The values of formation energy, minimum direct gap and volume per atom in this table are calculated, not measured. They come from PBE+D3(BJ) runs in CP2K for 16 crystals of space group P-4m2. The column of mean atomic mass comes from the formula, not from the calculations.

```
crystal	formation energy (eV/atom)	minimum direct gap (eV)	mean atomic mass (u)	volume per atom (Å³)
CdHgCl4	-0.9309	1.84	75.80	26.59
Cd6SeS5	-0.7059	0.93	76.14	25.90
Cs2Pb2I3Cl3	-1.4406	1.74	116.73	44.32
HgZnTe2	-0.2323	0.22	130.29	31.95
MgHgS2	-0.8340	1.09	72.25	24.35
MgZnTe2	-0.5699	1.59	86.22	31.05
ZnPbTe2	-0.1820	1.25	131.94	36.94
Ga2PN	-0.2872	0.49	46.11	15.57
ZnHgCl4	-0.9638	2.20	67.96	26.35
Ga4As3P	-0.3399	0.63	66.83	22.38
GaAlSb2	-0.0952	0.55	85.06	29.18
GaAlAs2	-0.3598	1.03	61.64	22.94
Al4As3P	-0.4762	1.51	45.46	22.16
Cd2TeSe	-0.5173	0.46	107.85	31.97
B2PN	-0.3928	0.54	16.65	8.60
Zn2SeS	-0.7533	1.56	60.45	21.16
```

The volume per atom ranges from 8.60 Å³ for B2PN to 44.32 Å³ for Cs2Pb2I3Cl3. Sorting by mean atomic mass roughly sorts by volume per atom in the same direction. The match is not exact.

Cd6SeS5 and CdHgCl4 do not fit the tendency. The mean atomic mass is 76.14 u for Cd6SeS5 and 75.80 u for CdHgCl4. The volume per atom is 25.90 Å³ for Cd6SeS5 and 26.59 Å³ for CdHgCl4, so the volume per atom of Cd6SeS5 is smaller. The 4 crystals that contain phosphorus have a mean volume per atom of 17.18 Å³. The others have a mean of 29.39 Å³.